Computed net spin moment per atom and band gap for crystals of three elements

Calculations with VASP at the PBEsol+U level yielded the net spin moment per atom and band gap reported below for 9 crystals of three elements. Prior to these calculations, all structures were relaxed with r2SCAN. Unlike the other columns, the mean atomic mass was obtained from the formula rather than from the calculations.

| crystal | structure | net moment per atom (μB) | mean atomic mass (u) | band gap (eV) |
|---|---|---|---|---|
| MnTlF3 | cubic perovskite | 0.0 | 63 | 3.283 |
| TiVO3 | R3c | 0.0 | 29 | 0.871 |
| Li2CuO2 | Immm | 0.2 | 22 | 0.828 |
| Mn2TeSe | P4/mmm | 0.0 | 79 | 0.480 |
| CrCuS2 | R3m | 0.8 | 45 | 0.458 |
| LaVO3 | R-3c | 0.4 | 48 | 0.000 |
| V2WO6 | P4_2/mnm | 0.4 | 42 | 0.000 |
| MnNi2O4 | spinel | 1.0 | 34 | 0.000 |
| Ti3WO8 | Immm | 0.1 | 38 | 0.000 |

Across the table, the band gap generally runs opposite to the net spin moment per atom: where the net spin moment per atom is larger, the band gap is usually smaller. For CrCuS2 and Ti3WO8 the tendency does not hold. With 0.8 μB, the net spin moment per atom of CrCuS2 is larger than the 0.1 μB of Ti3WO8, yet its band gap, 0.458 eV, is larger than 0.000 eV.